### Formation energy, band gap and lattice parameter a of crystals of space group C222_1 that contain germanium

For 6 crystals of space group C222_1 that contain germanium, formation energy, band gap and lattice parameter a were computed using PBE in GPAW 26.7.0, and the results are collected below. Mean atomic masses come from the formulas, not from the calculations.

| crystal | formation energy (eV/atom) | mean atomic mass (u) | band gap (eV) | a (Å) |
|---|---|---|---|---|
| Ti3Pt3SiGe2 | −0.88 | 100 | 0.871 | 5.961 |
| GePb3C2 | 1.12 | 120 | 0.000 | 5.771 |
| GeSn3C2 | 0.68 | 75 | 0.000 | 5.496 |
| GeO2 | −1.54 | 35 | 3.118 | 5.091 |
| Si3GeC2 | 0.19 | 30 | 0.332 | 4.826 |
| Si3GeSnC5 | 0.15 | 34 | 1.209 | 4.561 |

Between Si3GeSnC5 (4.561 Å) and Ti3Pt3SiGe2 (5.961 Å) lies the whole spread of lattice parameter a in this table. Sorting by lattice parameter a puts the crystals roughly, but not strictly, in order of rising mean atomic mass. Not every pair fits. Ti3Pt3SiGe2 has 5.961 Å for the lattice parameter a and GePb3C2 has 5.771 Å, but the mean atomic mass of Ti3Pt3SiGe2 (100 u) is lower than that of GePb3C2 (120 u).